For 21 crystals with the wurtzite structure, the bulk modulus, lattice parameter a, elastic constant C13 and elastic constant C33 given here were computed with PBEsol, using GPAW.

```
crystal  bulk modulus (GPa)   a (Å)  C13 (GPa)  C33 (GPa)
AlAs                   72.3  4.0112         37      146.6
LiCl                   26.1  3.9090         21       33.8
SnC                   136.9  3.5488         55      302.0
MgTe                   36.4  4.5587         26       56.2
AlSb                   53.9  4.3375         27      110.9
HgSe                   51.4  4.3483         37       81.2
HgS                    59.6  4.1722         44       91.6
CdS                    62.3  4.1186         46       96.4
CuS                    93.8  3.5531         83      165.7
CuCl                   62.0  3.7316         54       93.8
BeSe                   79.5  3.6238         33      179.7
ZnS                    79.3  3.7808         47      151.1
GaBi                   43.1  4.4628         21       89.7
BeTe                   60.5  3.9512         24      138.8
SiSn                   62.4  4.2217         27      137.3
GeC                   190.3  3.2301         55      467.0
AgCl                   39.1  4.1989         37       38.4
BP                    170.5  3.1818         29      464.6
MgSe                   47.9  4.2200         36       68.0
AlN                   202.3  3.1208        109      353.1
BAs                   141.9  3.3599         29      377.2
```

No crystal here exceeds MgTe in lattice parameter a, and none falls below AlN, whose value of 3.1208 Å compares with 4.5587 Å for MgTe. There is a broad tendency for the lattice parameter a to move opposite to the bulk modulus, so that a higher bulk modulus mostly comes with a smaller lattice parameter a. Not every pair follows it, however. For SiSn the bulk modulus is 62.4 GPa and for LiCl it is 26.1 GPa, so SiSn has the higher bulk modulus, but its lattice parameter a of 4.2217 Å is larger than the 3.9090 Å found for LiCl.